Computed formation energy, mean nearest-neighbour distance and net spin moment per atom of crystals that contain oxygen

The values below were calculated, not measured. They cover formation energy, mean nearest-neighbour distance and net spin moment per atom for 16 crystals that contain oxygen and were obtained with PBE in VASP. The mean atomic mass came from the formula, not from the calculations.

| crystal | structure | mean atomic mass (u) | formation energy (eV/atom) | mean nearest-neighbour distance (Å) | net moment per atom (μB) |
|---|---|---|---|---|---|
| MgFeS2O8 | Amm2 | 22.69 | -1.60 | 1.574 | 0.33 |
| TiVO4 | P2 | 27.13 | -2.68 | 1.786 | 0.17 |
| BaCo2AsPO8 | R3 | 37.62 | -1.74 | 1.803 | 0.46 |
| TaFeO4 | Cmcm | 50.13 | -2.00 | 1.879 | 0.83 |
| Fe3O5 | Amm2 | 30.94 | -1.15 | 1.882 | 0.81 |
| FeSbO3 | R3m | 45.12 | -1.24 | 1.950 | 0.00 |
| Cu2GeSnO6 | R3 | 41.44 | -1.07 | 1.981 | 0.20 |
| ZrTi2MoO8 | C222 | 34.24 | -2.78 | 1.996 | 0.16 |
| CrInFeO4 | R3m | 40.95 | -1.44 | 2.011 | 1.07 |
| YMn2O4 | C2/c | 37.54 | -2.21 | 2.022 | 1.29 |
| Ca2Ni3O5 | Immm | 33.62 | -1.55 | 2.025 | 0.33 |
| LaYCr2O6 | R3 | 42.78 | -2.78 | 2.048 | 0.00 |
| La2FeCoO6 | P4/mmm | 48.86 | -2.31 | 2.072 | 0.45 |
| Sr2PdIrO6 | I4/m | 56.99 | -1.54 | 2.110 | 0.25 |
| BaSrRu2O6 | Imm2 | 52.31 | -1.76 | 2.132 | 0.38 |
| CaNdTaZnO6 | F-43m | 52.66 | -2.60 | 2.146 | 0.30 |

In this set, net spin moment per atom and formation energy appeared unrelated.